The longitudinal speed of sound, Debye temperature and shear modulus of crystals that contain silicon from calculation

The 11 crystals that contain silicon in the table were treated with PET-OMAD-S in UPET 0.3.1, and their longitudinal speed of sound, Debye temperature and shear modulus are given as calculated.

| crystal | structure | longitudinal speed of sound (km/s) | elastic Debye temperature (K) | shear modulus (GPa) |
|---|---|---|---|---|
| W3Mo2Si10 | C2/m | 7.10 | 608.3 | 164.18 |
| Ti3VSi2Ge2 | Pm | 6.72 | 517.0 | 82.03 |
| Ti3Mo3Si5 | Cm | 6.55 | 458.7 | 66.51 |
| ZrTi2TaSi4Ge4 | C222 | 6.16 | 496.6 | 97.87 |
| ZrTiTa2Si4 | Pm | 6.01 | 462.2 | 100.16 |
| W2SiC | P-6m2 | 5.99 | 486.9 | 158.50 |
| Si4Ge4SnC | Cm | 5.62 | 388.1 | 45.16 |
| LuRu2Si2 | I4/mmm | 5.20 | 355.6 | 65.17 |
| HfWSi | Pnma | 5.13 | 388.7 | 118.15 |
| HfWSi | Ima2 | 4.80 | 345.6 | 92.85 |
| Pd4SiGe3 | Pm | 4.80 | 314.8 | 49.57 |

A mean longitudinal speed of sound of 6.36 km/s is found for the 4 crystals that contain titanium, compared with 5.52 km/s for all others. Crystals with a higher longitudinal speed of sound tend to have a higher Debye temperature as well. One departure from this trend concerns Ti3Mo3Si5 and W2SiC. Although the longitudinal speed of sound of Ti3Mo3Si5 is higher (6.55 km/s versus 5.99 km/s), its Debye temperature is lower (458.7 K versus 486.9 K).